# Calculated bulk modulus, density and Young's modulus of crystals of space group Pmm2

The following table contains the calculated bulk modulus, density and Young's modulus for 18 crystals of space group Pmm2. All values were obtained with LDA in CP2K 2026.2.

```
crystal        bulk modulus (GPa)  density (g/cm³)  Young's modulus (GPa)
HgPb3Te3S                    40.6            8.534                   55.9
GeSnTeSe                     44.8            6.141                   47.6
GaInBiAs                     51.8            6.709                   62.7
AlGaIn2Bi2As2                52.2            6.409                   65.7
ZnHgTeSe                     56.2            7.114                   52.5
AlGa7Sb8                     56.3            5.549                   85.4
Zn4Te3Se                     58.5            5.799                   71.0
SiGe2Pb                      62.1            6.416                   99.5
AlGaSbAs                     63.5            4.851                   93.7
SiGe2Sn                      68.0            5.093                  113.0
ZnCdSeS                      68.5            5.231                   64.3
GaInAsP                      71.5            5.135                   98.1
AlInAsP                      73.0            4.376                   95.6
InCuSeS                      75.2            5.482                   69.5
AlBSbAs                      83.6            4.860                  131.2
SiGe                         85.6            4.058                  149.2
Si7Sn                        87.9            3.122                  144.0
Si7Ge                        94.2            2.820                  158.7
```

The density ranged from 2.820 g/cm³ for Si7Ge to 8.534 g/cm³ for HgPb3Te3S. In most cases, a higher bulk modulus was accompanied by a lower density.

The trend was broken by InCuSeS and AlGaSbAs: although the bulk modulus was higher for InCuSeS (75.2 GPa) than for AlGaSbAs (63.5 GPa), the density of InCuSeS was higher, at 5.482 g/cm³ against 4.851 g/cm³. Grouping the crystals showed that the 4 that contain tellurium had an average density of 6.897 g/cm³, while the remaining ones had an average of 5.008 g/cm³.